Crystals with the Heusler structure that contain lead: density and lattice parameter a from calculation

Using UPET, the density and lattice parameter a of the 15 crystals with the Heusler structure that contain lead collected in this table were computed with PET-OMat-S. The column of mean atomic masses is derived from the formulas rather than computed.

```
crystal  mean atomic mass (u)  density (g/cm³)   a (Å)
Li2LaPb                 90.00              6.6  7.1321
Li2TlPb                106.36              8.1  7.0511
Li2SnPb                 84.95              6.5  7.0310
NaLi2Pb                 61.02              4.7  7.0264
Li2InPb                 83.97              6.6  6.9530
Li2CdPb                 83.37              6.9  6.8602
Li2MgPb                 61.35              5.2  6.7873
CoAg2Pb                120.47             10.5  6.7343
CdCu2Pb                111.68              9.9  6.6833
VPd2Pb                 117.75             11.1  6.5516
FeRu2Pb                116.30             12.2  6.3335
ZnNi2Pb                 97.49             10.9  6.1936
Ni2RuPb                106.41             12.1  6.1522
VNi2Pb                  93.88             10.7  6.1508
VCo2Pb                  94.00             10.8  6.1352
```

The smallest lattice parameter a is found for VCo2Pb (6.1352 Å), the largest lattice parameter a for Li2LaPb (7.1321 Å). Crystals with a higher density tend to have a smaller lattice parameter a. Compared with Li2MgPb, Li2TlPb has a higher density (8.1 g/cm³ vs. 5.2 g/cm³) and still a larger lattice parameter a (7.0511 Å vs. 6.7873 Å), contrary to the trend. A mean lattice parameter a of 6.9773 Å is found for the 7 entries that contain lithium, while the remaining entries give 6.3668 Å.